# The net spin moment per atom and density of states near the Fermi level of films with (100) faces

The table below lists the net spin moment per atom and density of states near the Fermi level of 9 films with (100) faces, all calculated with PBE in GPAW.

| crystal | crystal structure | film | net moment per atom (μB) | DOS within 0.2 eV of the Fermi level (states/eV per atom) |
|---|---|---|---|---|
| Co3Ag(100) | I4/mmm | 5.5 Å | 1.37 | 1.4 |
| FeCoPd(100) | I4mm | 4.3 Å | 1.76 | 0.9 |
| CrFeBP(100) | Pmn2_1 | 3.4 Å | 0.67 | 0.8 |
| NbMnGe2Pb2(100) | – | 8 Å, Pb at the surface | 0.36 | 0.8 |
| CaMnSi(100) | P4/nmm | 9.8 Å | 0.74 | 0.8 |
| LiCoAs(100) | P4/nmm | 3.8 Å | 0.29 | 0.8 |
| NbCr3C4(100) | C2/m | 9.6 Å | 0.50 | 0.7 |
| Mn2Al5(100) | P4/mbm | 13.2 Å | 0.65 | 0.6 |
| TaMnSi4(100) | C2/m | 15.6 Å | 0.18 | 0.5 |

No crystal in the table exceeds the density of states near the Fermi level of Co3Ag(100), at 1.4 states/eV per atom, and none falls below that of TaMnSi4(100), at 0.5 states/eV per atom. There is a clear tendency here for a larger net spin moment per atom to come with a higher density of states near the Fermi level. Not every crystal fits. Mn2Al5(100) has a net spin moment per atom of 0.65 μB and LiCoAs(100) one of 0.29 μB, so the net spin moment per atom of Mn2Al5(100) is larger. Yet the density of states near the Fermi level of Mn2Al5(100) is lower: 0.6 states/eV per atom against 0.8 states/eV per atom. Among the 3 crystals that contain cobalt, the mean density of states near the Fermi level is 1.0 states/eV per atom. The remaining crystals average 0.7 states/eV per atom.